For 9 crystals that contain boron, the density and mean nearest-neighbour distance given here were calculated with PBEsol, using GPAW. The mean atomic mass is included for reference. It is derived from the composition, not calculated.

\begin{tabular}{lrrr}
\hline
crystal & density (g/cm³) & mean atomic mass (u) & mean nearest-neighbour distance (Å) \\
\hline
GaB3Sb4 (Amm2) & 6.039 & 73.65 & 2.31 \\
AlB3Sb3As (R3m) & 5.392 & 62.45 & 2.25 \\
CoWB (Pnma) & 13.980 & 84.53 & 2.17 \\
HfTiB2 (Pmc2\_1) & 8.855 & 61.99 & 2.12 \\
AlInB4As2P4 (P-4m2) & 4.080 & 38.23 & 2.10 \\
AlBP2 (P3m1) & 2.618 & 24.93 & 2.08 \\
NiB (NiAs type) & 6.914 & 34.75 & 1.92 \\
B3AsN2 (P3m1) & 4.599 & 22.56 & 1.63 \\
CaSnB2O6 (R-3) & 4.177 & 27.64 & 1.55 \\
\hline
\end{tabular}

A tendency can be seen for the mean atomic mass to be higher in those crystals whose density is higher. The tendency does not hold for HfTiB2 and GaB3Sb4. With a density of 8.855 g/cm³, HfTiB2 exceeds GaB3Sb4 (6.039 g/cm³) in this respect, but its mean atomic mass of 61.99 u is lower than that of GaB3Sb4, which is 73.65 u. A larger volume per atom, 20.253 Å³ against 11.625 Å³, makes GaB3Sb4 less dense than HfTiB2, although the atoms of GaB3Sb4 are heavier on average. Another case of this kind concerns NiB and AlB3Sb3As. The density of NiB is higher, at 6.914 g/cm³ as opposed to 5.392 g/cm³, while its mean atomic mass is lower, with 34.75 u for NiB and 62.45 u for AlB3Sb3As. Although its atoms are heavier, AlB3Sb3As is the less dense of the two, because they take up more room: a volume per atom of 19.233 Å³ against 8.347 Å³ for NiB.